**Results for crystals of two elements: minimum direct gap, density and mean nearest-neighbour distance**

For 11 crystals of two elements, the minimum direct gap, density and mean nearest-neighbour distance were calculated with r2SCAN+D3(BJ)-ATM+SOC using the unnamed plane-wave code. The results are tabulated below.

| crystal | structure | minimum direct gap (eV) | density (g/cm³) | mean nearest-neighbour distance (Å) |
|---|---|---|---|---|
| InSe | P6_3/mmc | 0.86 | 5.39 | 2.644 |
| ZnTe | zinc blende | 1.59 | 5.68 | 2.636 |
| GaSb | zinc blende | 0.30 | 5.59 | 2.644 |
| ZnSe | zinc blende | 1.80 | 5.34 | 2.443 |
| InS | R-3m | 1.19 | 4.58 | 2.523 |
| AlSb | zinc blende | 1.93 | 4.24 | 2.664 |
| ZnO | zinc blende | 1.11 | 5.77 | 1.967 |
| AlAs | wurtzite | 2.23 | 3.74 | 2.448 |
| ZnS | zinc blende | 2.74 | 4.18 | 2.325 |
| AlSb | wurtzite | 1.22 | 4.24 | 2.661 |
| InP | zinc blende | 1.07 | 4.75 | 2.548 |

The minimum direct gap was largest for ZnS, with 2.74 eV, and smallest for GaSb, with 0.30 eV. The density mostly fell as the minimum direct gap rose across the table. Against this, ZnTe had a larger minimum direct gap than InP (1.59 eV and 1.07 eV), while its density was higher (5.68 g/cm³ and 4.75 g/cm³). Replacing one element by the next in its group did not shift the minimum direct gap the same way each time, as ZnO 1.11 eV, ZnS 2.74 eV, ZnSe 1.80 eV, ZnTe 1.59 eV showed.